Below are 10 crystals that contain indium with their mean nearest-neighbour distance and Fermi velocity. The values come from calculations with PBE+D3(BJ), run in the unnamed code. The calculations do not give the mean atomic mass. The formula does.

| crystal | mean nearest-neighbour distance (Å) | mean atomic mass (u) | mean Fermi velocity (×10⁵ m/s) |
|---|---|---|---|
| InAgO2 (P4/mmm) | 2.227 | 63.7 | 2.241 |
| In2PN (P-6m2) | 2.297 | 68.7 | 2.282 |
| InAuS2 (P3m1) | 2.469 | 94.0 | 3.660 |
| ScInSiS (P3m1) | 2.560 | 55.0 | 2.623 |
| InS (rock salt) | 2.811 | 73.4 | 7.783 |
| InSe (zinc blende) | 2.817 | 96.9 | 4.788 |
| InS (NiAs type) | 2.820 | 73.4 | 7.343 |
| InSe (rock salt) | 2.919 | 96.9 | 8.491 |
| InSe (NiAs type) | 2.933 | 96.9 | 8.118 |
| In2BiSb (P4mm) | 3.075 | 140.1 | 6.118 |

- The Fermi velocity is highest for InSe (rock salt) (8.491 ×10⁵ m/s) and lowest for InAgO2 (2.241 ×10⁵ m/s).
- The mean nearest-neighbour distance and the Fermi velocity tend to rise together. A larger mean nearest-neighbour distance mostly goes with a higher Fermi velocity.
- The tendency does not hold for In2BiSb and InS (rock salt). The mean nearest-neighbour distance of In2BiSb is larger (3.075 Å, against 2.811 Å for InS (rock salt)). Its Fermi velocity is lower (6.118 ×10⁵ m/s, against 7.783 ×10⁵ m/s).
- InSe (zinc blende) and InS (NiAs type) are close in mean nearest-neighbour distance (2.817 Å and 2.820 Å). They are far apart in Fermi velocity (4.788 ×10⁵ m/s and 7.343 ×10⁵ m/s).
- Among the crystals, 3 contain selenium. On average, their Fermi velocity is 7.132 ×10⁵ m/s. The remaining crystals average 4.579 ×10⁵ m/s.